Listed here are 12 crystals of space group P-1 together with their density, formation energy and mean nearest-neighbour distance. The values were computed with PET-MAD-S 1.6 in UPET 0.3.1.

| crystal | density (g/cm³) | formation energy (eV/atom) | mean nearest-neighbour distance (Å) |
|---|---|---|---|
| RuP4 | 4.739 | −0.52 | 2.21 |
| La3SiI5 | 4.785 | −1.63 | 3.03 |
| AlAgPt2F12 | 6.035 | −2.06 | 1.89 |
| Cs2SiTe4 | 4.265 | −0.78 | 2.90 |
| AlCuPt2F12 | 6.094 | −2.09 | 1.88 |
| HfNF | 8.661 | −2.74 | 2.06 |
| TaNbMo2As4 | 9.274 | −0.46 | 2.55 |
| Li9Al4 | 1.292 | −0.17 | 2.69 |
| AlAuPt2F12 | 6.777 | −1.95 | 1.89 |
| AgPbF6 | 5.718 | −1.77 | 2.07 |
| ScInN2 | 6.527 | −1.06 | 2.26 |
| AgSiF6 | 4.266 | −2.57 | 1.75 |

Of all entries, Li9Al4 has the highest formation energy (−0.17 eV/atom) and HfNF the lowest (−2.74 eV/atom). The data show that a higher formation energy is usually found alongside a larger mean nearest-neighbour distance. An exception is found in La3SiI5 and RuP4: the mean nearest-neighbour distance of La3SiI5 is larger (3.03 Å against 2.21 Å), but its formation energy of −1.63 eV/atom is lower than the −0.52 eV/atom of RuP4. A further exception concerns Cs2SiTe4 and TaNbMo2As4. Cs2SiTe4 has the larger mean nearest-neighbour distance of the two (2.90 Å against 2.55 Å), yet its formation energy is lower than that of TaNbMo2As4 (−0.78 eV/atom against −0.46 eV/atom). The series AlCuPt2F12 −2.09 eV/atom, AlAgPt2F12 −2.06 eV/atom, AlAuPt2F12 −1.95 eV/atom replaces one element by the next heavier member of its group each time. The formation energy increases at every step. Of the crystals listed, 6 contain fluorine. Their mean formation energy is −2.20 eV/atom, while that of the others is −0.77 eV/atom.